Here we list mean nearest-neighbour distance, density and formation energy for 15 crystals that contain zirconium. The calculations used rMS-RPBEl and were run in VASP 6.6.1.

```
crystal	structure	mean nearest-neighbour distance (Å)	density (g/cm³)	formation energy (eV/atom)
Zr2HfTiO8	C222	2.025	5.402	-3.229
Ba2ZrTaO6	Fm-3m	2.230	7.341	-2.941
Zr2HfTiS2O6	C2	2.030	4.612	-2.544
Zr2HfTiS4O4	C2	2.115	4.450	-2.079
Sc2ZrN3	P-3m1	2.271	5.232	-1.789
Zr2HfTiS6O2	C2	2.214	3.817	-1.609
ZrS2	Pca2_1	2.544	4.202	-1.392
Zr2HfTiS8	C222	2.481	3.857	-1.306
ZrTi2C3	Immm	2.202	5.487	-0.856
Zr2C	Fd-3m	2.295	6.164	-0.728
Zr3Al3Cu2Pt	P-62m	2.621	7.336	-0.702
Zr3Al3Cu2Rh	P-62m	2.613	6.383	-0.627
Zr3Al3Cu2Pd	P-62m	2.622	6.381	-0.615
Zr3Al3NiCu2	P-62m	2.578	6.084	-0.558
ZrTiIrMo	F-43m	2.776	10.771	-0.543
```

In most cases, the formation energy is higher where the mean nearest-neighbour distance is larger. This is a tendency, not a rule. Compare Sc2ZrN3 and ZrTi2C3. Sc2ZrN3 has the larger mean nearest-neighbour distance, 2.271 Å against 2.202 Å. But its formation energy is lower, −1.789 eV/atom against −0.856 eV/atom.

Ba2ZrTaO6 and Zr2HfTiS4O4 are another exception. Ba2ZrTaO6 has the larger mean nearest-neighbour distance (2.230 Å against 2.115 Å), but its formation energy is lower: −2.941 eV/atom against −2.079 eV/atom. Ba2ZrTaO6 and Zr2HfTiS6O2 have nearly the same mean nearest-neighbour distance (2.230 Å and 2.214 Å). Their formation energy differs clearly: −2.941 eV/atom against −1.609 eV/atom. ZrTiIrMo has the largest mean nearest-neighbour distance in the table, 2.776 Å. Zr2HfTiO8 has the smallest mean nearest-neighbour distance, 2.025 Å.